For 9 crystals that contain chlorine, the following table gives the minimum direct gap and mean nearest-neighbour distance. These values come from calculations with r2SCAN+D3(BJ), carried out in GPAW 26.7.0. While the other values are calculated, the mean atomic mass simply follows from the chemical formula of each crystal.

```json
[
  {"crystal": "MgZnCl4", "structure": "P-4m2", "minimum direct gap (eV)": 4.84, "mean nearest-neighbour distance (Å)": 2.307, "mean atomic mass (u)": 38.6},
  {"crystal": "HfCl4", "structure": "P2/c", "minimum direct gap (eV)": 4.36, "mean nearest-neighbour distance (Å)": 2.375, "mean atomic mass (u)": 64.1},
  {"crystal": "ZrHfCl8", "structure": "P2", "minimum direct gap (eV)": 4.00, "mean nearest-neighbour distance (Å)": 2.383, "mean atomic mass (u)": 55.3},
  {"crystal": "Hg3Bi2S2Cl8", "structure": "C2/m", "minimum direct gap (eV)": 3.51, "mean nearest-neighbour distance (Å)": 2.588, "mean atomic mass (u)": 91.2},
  {"crystal": "TeH3CCl3", "structure": "P2_1/c", "minimum direct gap (eV)": 3.41, "mean nearest-neighbour distance (Å)": 1.746, "mean atomic mass (u)": 31.1},
  {"crystal": "SnCl4", "structure": "P2/c", "minimum direct gap (eV)": 2.93, "mean nearest-neighbour distance (Å)": 2.394, "mean atomic mass (u)": 52.1},
  {"crystal": "NaAg3Cl4", "structure": "P-43m", "minimum direct gap (eV)": 2.21, "mean nearest-neighbour distance (Å)": 2.590, "mean atomic mass (u)": 61.1},
  {"crystal": "CsPbICl2", "structure": "P4/mmm", "minimum direct gap (eV)": 1.76, "mean nearest-neighbour distance (Å)": 3.133, "mean atomic mass (u)": 107.6},
  {"crystal": "CuAgCl2", "structure": "P4/mmm", "minimum direct gap (eV)": 1.54, "mean nearest-neighbour distance (Å)": 2.656, "mean atomic mass (u)": 60.6}
]
```

The mean nearest-neighbour distance ranges from 1.746 Å for TeH3CCl3 up to 3.133 Å for CsPbICl2, so these two crystals mark the smallest and the largest mean nearest-neighbour distance in the table. The table suggests that the mean nearest-neighbour distance runs against the minimum direct gap, so that a larger minimum direct gap generally goes along with a smaller mean nearest-neighbour distance. Compare HfCl4 with TeH3CCl3: HfCl4 has the larger minimum direct gap, 4.36 eV against 3.41 eV, while its mean nearest-neighbour distance of 2.375 Å is larger than the 1.746 Å of TeH3CCl3. A calculation of this sort does not establish that a crystal can be made, and some of the crystals considered here exist only on paper.